Calculated minimum direct gap and electron affinity for films with (010) faces

The minimum direct gap and electron affinity of 10 films with (010) faces were calculated with HSE06@PBE, using GPAW, and are given in the table. The input structures are PBEsol relaxed structures.

| crystal | crystal structure | film | minimum direct gap (eV) | electron affinity (eV) |
|---|---|---|---|---|
| Si3GeSn2(010) | Imm2 | 8.3 Å, H-capped | 1.317 | 3.408 |
| AlGa2As3(010) | Imm2 | 12.1 Å | 1.980 | 3.966 |
| Ge2SnC3(010) | Imm2 | 15.0 Å, H-capped | 2.525 | 2.305 |
| MgCdSnO4(010) | – | 10 Å, Mg at the surface | 2.714 | 5.039 |
| Al3InN4(010) | Cm | 8.0 Å | 2.828 | 3.480 |
| B4PN3(010) | Cm | 4.1 Å | 2.852 | 4.056 |
| SiO2(010) | Cc | 8.7 Å | 3.662 | 4.261 |
| Li2AlGaO4(010) | C2/m | 7.1 Å | 4.339 | 2.773 |
| SiGeO4(010) | Pmn2_1 | 8.7 Å | 5.086 | 4.705 |
| CaCdS2O8(010) | Amm2 | 3.5 Å | 5.146 | 3.531 |

Here minimum direct gap says little about electron affinity. Minimum direct gap averages 4.189 eV over the 5 crystals that contain oxygen and 2.300 eV over the remaining ones. CaCdS2O8(010) has the largest minimum direct gap at 5.146 eV. Si3GeSn2(010) has the smallest minimum direct gap at 1.317 eV.